This entry gives the calculated minimum direct gap, maximum zone-centre phonon frequency without LO shift and minimum optical phonon frequency for 9 crystals that contain phosphorus, obtained with PW91 in GPAW.

```
crystal  structure  minimum direct gap (eV)  max. phonon at Γ, no LO shift (cm⁻¹)  min. optical phonon at Γ (cm⁻¹)
GaBP2         P3m1                    0.878                                694.21                              117
GaInP2       P-4m2                    0.723                                329.86                               81
GaP       wurtzite                    1.259                                358.50                               76
AlGaSbP       Pmm2                    0.390                                382.76                               78
Ga3As2P       Imm2                    0.508                                347.06                               76
Al2AsP         R3m                    2.115                                409.35                               91
GaAlP2        P3m1                    1.516                                424.84                               91
Ga2AsP         R3m                    0.650                                344.80                               68
BP        wurtzite                    2.772                                795.80                              217
```

Of all entries, BP has the largest minimum direct gap (2.772 eV) and AlGaSbP the smallest minimum direct gap (0.390 eV). A larger minimum direct gap generally goes along with a higher minimum optical phonon frequency in this table, although the trend is not strict. GaP runs against this trend. Its minimum direct gap is larger than that of GaInP2 (1.259 eV against 0.723 eV), yet its minimum optical phonon frequency is lower (76 cm⁻¹ against 81 cm⁻¹).